This table holds calculated volumes per atom for 19 crystals of space group Pm. The calculations used PBEsol and were run in Quantum ESPRESSO. Unlike the other columns, the mean atomic mass follows from the formula alone and needs no calculation.

| crystal | volume per atom (Å³) | mean atomic mass (u) |
|---|---|---|
| Ga2In2SbAsP2 | 25.288 | 78.46 |
| Al2Ga2As3P | 22.143 | 56.14 |
| Zn4SeS3 | 19.942 | 54.58 |
| GaIn3SbN3 | 18.877 | 72.25 |
| CuAg5Sn2 | 17.365 | 105.04 |
| Ti3VSi2Ge2 | 14.636 | 49.50 |
| V2W2Si5Ge3 | 13.544 | 68.99 |
| NiPtSi2 | 13.400 | 77.49 |
| Mg2ZnCdO4 | 12.854 | 36.30 |
| Ni3IrSi3Ge | 12.809 | 65.65 |
| Y2GaBN4 | 11.715 | 39.30 |
| ZrHfNb2O8 | 10.931 | 48.63 |
| Si3CN4 | 10.629 | 19.04 |
| Sc3Al3B2N8 | 10.612 | 21.84 |
| TaNb2VC2N2 | 10.405 | 58.72 |
| LiAgH2O2 | 10.168 | 24.80 |
| Si2GeSnO8 | 9.250 | 31.29 |
| CdGeH2O4 | 8.888 | 31.38 |
| ZnBe3O4 | 8.021 | 19.55 |

Where the volume per atom is larger, the mean atomic mass is mostly higher too. An exception to this is Mg2ZnCdO4. Its volume per atom (12.854 Å³) is larger than that of TaNb2VC2N2 (10.405 Å³), yet its mean atomic mass (36.30 u) is lower than the 58.72 u of TaNb2VC2N2. For the crystals that contain gallium, 4 in all, the mean volume per atom comes to 19.506 Å³, against 12.230 Å³ for the remaining ones. For Sc3Al3B2N8 the mean atomic mass is 21.84 u and for TaNb2VC2N2 it is 58.72 u, a clear difference, even though their volume per atom values, 10.612 Å³ and 10.405 Å³, are nearly the same.